The following values of density and volume per atom were obtained from r2SCAN calculations in GPAW for 10 crystals of space group R-3m. Unlike the other columns, the mean atomic mass is not calculated but taken from the formula.

```
crystal       density (g/cm³)  mean atomic mass (u)  volume per atom (Å³)
Ta4NbC5                  13.1                 87.68                11.136
CuAg                      9.7                 85.71                14.642
MgPd                      6.6                 65.36                16.378
Cd2SeS                    6.5                 83.96                21.544
Sb3As                     6.2                110.05                29.365
Ga4C                      5.1                 58.18                18.767
NaCrSe2                   4.7                 58.23                20.719
Cs2Cd2Br3Cl3              4.4                 83.67                31.451
K2PbP3                    4.4                 63.05                23.974
GaIn3H12                  2.8                 26.64                15.597
```

The density is highest for Ta4NbC5, at 13.1 g/cm³, and lowest for GaIn3H12, at 2.8 g/cm³. The table shows a tendency for the density to be higher in crystals whose mean atomic mass is higher.

The tendency does not hold for every pair. For Cs2Cd2Br3Cl3, the mean atomic mass is higher than for Ga4C (83.67 u and 58.18 u), but the density is lower (4.4 g/cm³ and 5.1 g/cm³). Although its atoms are heavier, Cs2Cd2Br3Cl3 is the less dense of the two. The reason is that they take up more room, with a volume per atom of 31.451 Å³ against 18.767 Å³ for Ga4C.